Below are the substitution energy, distance to the site's neighbours, maximum gap near the Fermi level and change in volume per atom of 7 germanium-doped crystals, all computed with PBE+D3(BJ) using the unnamed code.

```
crystal	crystal structure	defect	substitution energy (eV)	mean distance to neighbours (Å)	max. gap near the Fermi level (eV)	change in volume (%)
Al3Tl3TeSe5	Cm	Ge-doped, cell of 36 atoms	1.3	2.7101	0.4	0.27
Al4TeSeS2	P3m1	Ge-doped, cell of 32 atoms	0.9	2.5996	0.4	-1.19
GaS	R-3m	Ge-doped, +2.4% biaxial strain in the (0001) plane, cell of 28 atoms	1.8	2.4801	0.5	0.16
Al4Se3S	P3m1	Ge-doped, cell of 32 atoms	1.5	2.4981	0.8	-1.22
Al8Se5S3	Pm	Ge-doped, cell of 32 atoms	1.6	2.4956	0.9	-1.11
SbI3	R-3	Ge-doped, −0.5% biaxial strain in the (0001) plane, cell of 32 atoms	0.7	2.9094	1.9	-0.67
AsPO4	Pnma	Ge-doped, cell of 48 atoms	4.4	1.7673	4.4	1.56
```

Ge-doped SbI3 tops the table in distance to the site's neighbours with 2.9094 Å, while Ge-doped AsPO4 is at the bottom with 1.7673 Å. On the whole, the substitution energy is lower where the distance to the site's neighbours is larger. Ge-doped Al3Tl3TeSe5 and Ge-doped Al4TeSeS2 are an exception. With 2.7101 Å against 2.5996 Å, Ge-doped Al3Tl3TeSe5 has the larger distance to the site's neighbours, yet its substitution energy of 1.3 eV is higher than the 0.9 eV of Ge-doped Al4TeSeS2. All defects are neutral. Their energies refer to atoms exchanged with the pure elements.